Unnamed-code calculations with PBEsol give the ionisation energy, mean nearest-neighbour distance and electron affinity of the 10 films with (010) faces listed here.

```
crystal           crystal structure    film  ionisation energy (eV)  mean nearest-neighbour distance (Å)  electron affinity (eV)
ZnCdO2(010)                  Pmn2_1   6.1 Å                   5.707                               1.9278                   5.658
AlGaAsP(010)                     Cm   5.9 Å                   5.368                               2.3660                   5.082
PdSeS(010)                   Pca2_1   5.9 Å                   5.299                               2.2675                   4.458
CaZrS3(010)                    Pnma   3.7 Å                   6.204                               2.4463                   4.084
Sc2Ge2Te4Se(010)                 Cm   8.6 Å                   4.783                               2.7039                   3.990
Mg2SnS3(010)                   Immm   8.2 Å                   4.412                               2.6107                   3.359
Na3Ag2Cl5(010)                 Immm   5.5 Å                   5.321                               2.7014                   3.060
BaZnF4(010)                  Cmc2_1  14.6 Å                   7.266                               2.0968                   2.623
LaTaO4(010)                    P2/c   5.7 Å                   6.849                               1.9618                   2.560
CaF2(010)                      Pnma   7.1 Å                   7.885                               2.2339                   1.204
```

Sc2Ge2Te4Se(010) has the largest mean nearest-neighbour distance (2.7039 Å), ZnCdO2(010) the smallest (1.9278 Å). Crystals with a larger mean nearest-neighbour distance mostly have a lower ionisation energy. The trend does not hold for CaF2(010) and ZnCdO2(010): with a larger mean nearest-neighbour distance (2.2339 Å against 1.9278 Å), CaF2(010) has a higher ionisation energy (7.885 eV against 5.707 eV). The trend also fails for CaZrS3(010) versus PdSeS(010), where the larger mean nearest-neighbour distance of CaZrS3(010) (2.4463 Å vs. 2.2675 Å) is accompanied by a higher ionisation energy (6.204 eV vs. 5.299 eV).